### Crystals that contain fluorine: band gap and effective electron mass

The table below lists the band gap and effective electron mass of 12 crystals that contain fluorine. I calculate all values with rev-vdW-DF2 in VASP 6.6.1.

```json
[
  {"crystal": "AuBiF4", "structure": "Cmmm", "band gap (eV)": 0.37, "electron mass (mₑ)": 0.667},
  {"crystal": "AuBiNF", "structure": "P3m1", "band gap (eV)": 0.59, "electron mass (mₑ)": 0.411},
  {"crystal": "TiN2O6F2", "structure": "P-3m1", "band gap (eV)": 1.24, "electron mass (mₑ)": 0.931},
  {"crystal": "TiSb2O6F2", "structure": "P-3m1", "band gap (eV)": 1.41, "electron mass (mₑ)": 0.404},
  {"crystal": "Cr2Cl3F3", "structure": "R3", "band gap (eV)": 1.45, "electron mass (mₑ)": 4.292},
  {"crystal": "IF3", "structure": "Cmc2_1", "band gap (eV)": 1.75, "electron mass (mₑ)": 2.940},
  {"crystal": "K2CdCl2F2", "structure": "P4/mmm", "band gap (eV)": 3.25, "electron mass (mₑ)": 0.475},
  {"crystal": "ZnPb2F6", "structure": "Immm", "band gap (eV)": 3.88, "electron mass (mₑ)": 0.627},
  {"crystal": "BePbF4", "structure": "Pnma", "band gap (eV)": 5.22, "electron mass (mₑ)": 0.806},
  {"crystal": "BeGeF4", "structure": "Pnma", "band gap (eV)": 5.26, "electron mass (mₑ)": 1.035},
  {"crystal": "PF3", "structure": "P6_3", "band gap (eV)": 5.71, "electron mass (mₑ)": 2.156},
  {"crystal": "SrBeF4", "structure": "Pmmn", "band gap (eV)": 7.18, "electron mass (mₑ)": 0.566}
]
```

AuBiF4 has the smallest band gap, 0.37 eV, and SrBeF4 the largest, 7.18 eV. Sorting by effective electron mass does not bring the band gap into any clear order in this set. The crystals that contain beryllium (3 of them) have a mean band gap of 5.89 eV, the others one of 2.18 eV.